**Exercise: comparing ionisation energy and band gap across sheets that contain bromine**

Here are 12 sheets that contain bromine together with their ionisation energy and band gap. These values are calculated, not measured: the method is rev-vdW-DF2, and the program is VASP 6.6.1.

```
crystal                             form  ionisation energy (eV)  band gap (eV)
InBr                            2 layers                    4.64            1.5
La2GeBr2                        2 layers                    4.88            0.4
Ge2BrN                          2 layers                    5.52            1.0
NbS2Br2                         2 layers                    5.70            1.5
CoNiBr4                     single layer                    5.97            0.0
CrGaS2Br2                   single layer                    6.05            0.4
MnZnBr4                         2 layers                    6.08            1.3
CrBr3                           2 layers                    6.33            1.4
SnPbBr4                     single layer                    6.70            2.3
PbBr2      parallel, Br over a deeper Br                    7.05            2.6
PbBrF                           2 layers                    7.23            2.7
CdBr2                       single layer                    7.37            3.1
```

There is a clear tendency here: where the ionisation energy is higher, the band gap is usually larger too. A departure from this is found for CrGaS2Br2 and InBr. Although the ionisation energy of CrGaS2Br2 is higher (6.05 eV versus 4.64 eV), its band gap is smaller (0.4 eV versus 1.5 eV). A further exception is found with MnZnBr4 and NbS2Br2. Of the two, MnZnBr4 has the higher ionisation energy, 6.08 eV compared with 5.70 eV for NbS2Br2, but its band gap is smaller, at 1.3 eV against 1.5 eV. Reading down the band gap column, CdBr2 has the largest value at 3.1 eV, and CoNiBr4 has the smallest at 0.0 eV. The 3 crystals that contain lead have a mean band gap of 2.5 eV. For the others, the mean is 1.2 eV.